This table holds the volume per atom, density and formation energy that I calculated for 8 crystals that contain selenium. The calculations were done with PBE in VASP 6.6.1. With PBE, measured volumes are usually slightly exceeded, so the densities here are likely slightly too low.

| crystal | structure | volume per atom (Å³) | density (g/cm³) | formation energy (eV/atom) |
|---|---|---|---|---|
| Zn5Se2S3 | R3m | 21.5 | 4.478 | −0.752 |
| Cs6ZnSe4 | P6_3mc | 42.4 | 4.192 | −1.057 |
| Mg4Te2SeS | P4mm | 23.3 | 4.133 | −1.017 |
| Ga2Ag2TeSe3 | Fmm2 | 27.1 | 5.504 | −0.374 |
| Pb2SeS | P3m1 | 35.0 | 6.237 | −0.480 |
| InAgSeS | I2_12_12_1 | 27.0 | 5.136 | −0.425 |
| Hg2Sn2TeSeS2 | Pmm2 | 26.3 | 7.174 | −0.193 |
| TlSe | zinc blende | 38.4 | 6.134 | −0.179 |

On the whole, a higher density goes with a higher formation energy in this table. An exception is Pb2SeS: its density (6.237 g/cm³) is higher than that of Ga2Ag2TeSe3 (5.504 g/cm³), yet its formation energy (−0.480 eV/atom) is lower than that of Ga2Ag2TeSe3 (−0.374 eV/atom). I find the highest density for Hg2Sn2TeSeS2 (7.174 g/cm³) and the lowest for Mg4Te2SeS (4.133 g/cm³).